**Calculated electron affinity and band gap of films with (11-20) faces**

The table lists the electron affinity and band gap of 9 films with (11-20) faces, which we calculate with PBEsol in Quantum ESPRESSO.

```
crystal           crystal structure    film  electron affinity (eV)  band gap (eV)
BeO(11-20)                 wurtzite   5.4 Å                     1.5            5.9
Y2O3(11-20)                   P-3m1   3.6 Å                     1.8            2.8
K4TeSe(11-20)                  R-3m  11.1 Å                     1.9            1.8
BN(11-20)                  wurtzite   7.6 Å                     2.8            3.9
MgZnSe2(11-20)                  R3m   4.1 Å                     3.4            2.7
SnPb4Te5(11-20)                R-3m   9.1 Å                     4.0            0.7
CuCl(11-20)                wurtzite   7.4 Å                     4.0            1.4
Na2LiSbO4(11-20)              P-6m2   3.6 Å                     4.1            0.2
Al5AsP2N2(11-20)                R3m   5.4 Å                     4.7            0.5
```

Sorting by electron affinity, we find that the band gap mostly falls as the electron affinity rises. A comparison of BN(11-20) and Y2O3(11-20) runs against this tendency. BN(11-20) has the larger electron affinity of the two (2.8 eV against 1.8 eV), while its band gap (3.9 eV) is larger than that of Y2O3(11-20) (2.8 eV). Among the crystals, BeO(11-20) reaches the largest band gap with 5.9 eV, while Na2LiSbO4(11-20) shows the smallest band gap with 0.2 eV.